# Calculated values: formation energy and minimum direct gap of crystals of space group P3m1

The table lists formation energy and minimum direct gap for 15 crystals of space group P3m1. All values were calculated with rev-vdW-DF2 in VASP 6.6.1.

| crystal | formation energy (eV/atom) | minimum direct gap (eV) |
|---|---|---|
| Zn2GeS3 | -0.597 | 1.3 |
| YGa2BN4 | -0.487 | 1.6 |
| Mo4Se7S | -0.723 | 1.0 |
| ScGe2SbS5 | -0.812 | 0.8 |
| ZrSn2Se4S2 | -0.734 | 0.8 |
| Zr4Se5S3 | -1.496 | 0.9 |
| Ca3SnI8 | -1.681 | 2.2 |
| Mg2ZnSnO5 | -2.030 | 1.0 |
| AlAsPN | -0.417 | 0.9 |
| Sr3SnI8 | -1.724 | 2.1 |
| AlBCO | -1.225 | 1.8 |
| Ge2SnTe2Se | -0.220 | 0.5 |
| GeBi3SbTe7 | -0.184 | 0.3 |
| InGe2SbS5 | -0.438 | 0.7 |
| GaGe2SbS5 | -0.420 | 0.5 |

In general, the higher the formation energy, the smaller the minimum direct gap. Compare YGa2BN4 and Zr4Se5S3. The formation energy is higher for YGa2BN4 (-0.487 eV/atom) than for Zr4Se5S3 (-1.496 eV/atom). The minimum direct gap is larger for YGa2BN4 (1.6 eV) than for Zr4Se5S3 (0.9 eV). AlBCO and Mg2ZnSnO5 break the tendency too. AlBCO has the higher formation energy, -1.225 eV/atom against -2.030 eV/atom. Yet its minimum direct gap is larger: 1.8 eV against 1.0 eV. Of these crystals, 4 contain antimony. Their mean minimum direct gap is 0.6 eV, against 1.3 eV for the others. Of these crystals, Ca3SnI8 has the largest minimum direct gap, at 2.2 eV. GeBi3SbTe7 has the smallest minimum direct gap, at 0.3 eV.